Here we look at 7 crystals of space group C2/m. For each one, PBEsol calculations in SIESTA 5.4.2 gave the lattice parameter c, mean nearest-neighbour distance and longitudinal speed of sound shown in the table.

| crystal | c (Å) | mean nearest-neighbour distance (Å) | longitudinal speed of sound (km/s) |
|---|---|---|---|
| TiO2 | 6.5470 | 1.8538 | 8.610 |
| Ca2LaTaO6 | 5.7973 | 2.0994 | 5.892 |
| Sc2AlInN4 | 5.4912 | 2.1657 | 8.328 |
| NaCu3S2 | 8.0030 | 2.3663 | 4.179 |
| HfTiSn2S8 | 7.0053 | 2.4904 | 4.154 |
| Mg3ZnSe4 | 6.6724 | 2.6989 | 5.198 |
| HfZn3AlGa2 | 5.6572 | 2.7406 | 4.584 |

As a rule, the larger the mean nearest-neighbour distance, the lower the longitudinal speed of sound, though not without exceptions. NaCu3S2 and Mg3ZnSe4 break the rule: Mg3ZnSe4 has a larger mean nearest-neighbour distance (2.6989 Å against 2.3663 Å) and still a higher longitudinal speed of sound (5.198 km/s against 4.179 km/s). The same happens with HfZn3AlGa2 and HfTiSn2S8: the mean nearest-neighbour distance of HfZn3AlGa2 is larger (2.7406 Å against 2.4904 Å), but its longitudinal speed of sound of 4.584 km/s is higher than the 4.154 km/s of HfTiSn2S8. TiO2 has the highest longitudinal speed of sound, 8.610 km/s, and HfTiSn2S8 the lowest, 4.154 km/s.

Calculations like these do not tell us whether all of these crystals can be made. Some of them exist only on paper.